Table of density, median optical transition energy, volume per atom and band gap for crystals of two elements

This table gives 15 crystals of two elements with their density, median optical transition energy, volume per atom and band gap, calculated in VASP with r2SCAN+rVV10.

<table>
<tr><th>crystal</th><th>structure</th><th>density (g/cm³)</th><th>median optical transition energy (eV)</th><th>volume per atom (Å³)</th><th>band gap (eV)</th></tr>
<tr><td>CO2</td><td>Cmce</td><td>1.9</td><td>9.98</td><td>13.08</td><td>7.156</td></tr>
<tr><td>Mg2C3</td><td>Pnnm</td><td>2.3</td><td>5.11</td><td>12.39</td><td>1.931</td></tr>
<tr><td>Se2C</td><td>Cmce</td><td>3.3</td><td>3.57</td><td>28.34</td><td>2.016</td></tr>
<tr><td>ZrS2</td><td>CdI2 type</td><td>3.8</td><td>4.57</td><td>22.82</td><td>1.173</td></tr>
<tr><td>Te2C</td><td>Cmce</td><td>4.4</td><td>2.31</td><td>33.65</td><td>0.567</td></tr>
<tr><td>SnS2</td><td>P6_3mc</td><td>4.4</td><td>5.81</td><td>22.98</td><td>1.555</td></tr>
<tr><td>Ge2O3</td><td>R-3</td><td>4.9</td><td>8.05</td><td>13.15</td><td>3.139</td></tr>
<tr><td>AuCl3</td><td>P2_1/c</td><td>4.9</td><td>4.47</td><td>25.50</td><td>1.383</td></tr>
<tr><td>SnS</td><td>Cmcm</td><td>5.2</td><td>2.85</td><td>23.91</td><td>0.304</td></tr>
<tr><td>Sn2O3</td><td>R-3</td><td>5.7</td><td>6.36</td><td>16.76</td><td>2.606</td></tr>
<tr><td>CdS</td><td>rock salt</td><td>6.0</td><td>5.03</td><td>20.13</td><td>0.714</td></tr>
<tr><td>HfS2</td><td>P6_3/mmc</td><td>6.1</td><td>5.53</td><td>22.19</td><td>0.411</td></tr>
<tr><td>PbS</td><td>Cmcm</td><td>7.7</td><td>3.55</td><td>25.88</td><td>1.338</td></tr>
<tr><td>WSe2</td><td>P6_3/mmc</td><td>9.2</td><td>4.36</td><td>20.67</td><td>1.125</td></tr>
<tr><td>PbO</td><td>Pbcm</td><td>9.6</td><td>5.29</td><td>19.23</td><td>2.398</td></tr>
</table>

The median optical transition energy of CO2, 9.98 eV, is the highest in the table. That of Te2C, 2.31 eV, is the lowest. A higher median optical transition energy generally goes with a smaller volume per atom here, though not in every case. SnS2 and CdS go against this: SnS2 has the higher median optical transition energy (5.81 eV against 5.03 eV) but the larger volume per atom (22.98 Å³ against 20.13 Å³). Sn2O3 and Mg2C3 give another counterexample. The median optical transition energy of Sn2O3, 6.36 eV, is higher than the 5.11 eV of Mg2C3, while the volume per atom of Sn2O3, 16.76 Å³, is larger than the 12.39 Å³ of Mg2C3. The 4 crystals that contain oxygen have a mean median optical transition energy of 7.42 eV, the rest 4.29 eV.